## Computed effective hole mass and density of crystals of space group R-3m that contain nitrogen

For 13 crystals of space group R-3m that contain nitrogen, effective hole mass and density were calculated with PBE in VASP 6.6.1 and are tabulated below.

| crystal | hole mass (mₑ) | density (g/cm³) |
|---|---|---|
| MgGa2N2 | 0.285 | 5.31 |
| TaCuN2 | 0.331 | 8.97 |
| Sc2In3N5 | 0.422 | 6.74 |
| Ti5SnN8 | 0.593 | 4.86 |
| Zr5SnN8 | 0.620 | 5.92 |
| Hf5SnN8 | 0.632 | 9.94 |
| Y6ScInN8 | 0.646 | 5.92 |
| Hf3Si3N8 | 0.665 | 7.96 |
| Sc2Ga2InN5 | 0.694 | 6.18 |
| ScAl6InN8 | 0.701 | 4.79 |
| Y2Hf2InN5 | 0.710 | 8.27 |
| SiGe5N8 | 0.773 | 6.01 |
| Ge5SnN8 | 0.827 | 6.50 |

The effective hole mass appears unrelated to the density within this set. The effective hole mass grows monotonically down the group (Ti5SnN8 0.593 mₑ, Zr5SnN8 0.620 mₑ, Hf5SnN8 0.632 mₑ). The effective hole mass ranges from 0.285 mₑ for MgGa2N2 to 0.827 mₑ for Ge5SnN8.